Computed density and volume per atom of crystals of four elements

For 12 crystals of four elements, the density and volume per atom were calculated at the SevenNet-l3i5 level in SevenNet. The results are tabulated below. Unlike the other columns, the mean atomic mass came directly from the composition.

```
crystal             density (g/cm³)  volume per atom (Å³)  mean atomic mass (u)
Ga2In2As3P (R3m)                5.0                25.930                  78.1
LaLu2YO6 (P4/mmm)               7.5                14.938                  67.4
AlInSbAs (R3m)                  4.7                29.593                  84.6
Zn2SbAsO7 (C2/m)                5.0                13.327                  39.9
Cd3Ge3B2C2 (P-6m2)              6.4                15.501                  60.1
V2CoNiGe2 (P-4m2)               7.1                14.244                  60.8
PdRu3Si2Ge2 (Pm)                8.6                14.770                  76.4
HfTiNb2O8 (Cm)                  5.8                12.989                  45.0
LaScTi2O6 (Cm)                  5.0                12.519                  37.6
AlGaCu2O4 (Imm2)                5.5                10.769                  36.0
CdPbSeS (I-4m2)                 7.0                25.471                 107.7
Ta3Mo3C2N (P3)                 12.2                13.183                  96.5
```

In most cases, the crystals with the higher mean atomic mass also showed the larger volume per atom. Against the tendency, Ta3Mo3C2N shows a higher mean atomic mass than Cd3Ge3B2C2 (96.5 u vs. 60.1 u), while its volume per atom is smaller (13.183 Å³ vs. 15.501 Å³). The volume per atom ranged from 10.769 Å³ for AlGaCu2O4 to 29.593 Å³ for AlInSbAs. Averaged over the 3 crystals that contain arsenic, the volume per atom was 22.950 Å³. For the rest it was 14.932 Å³.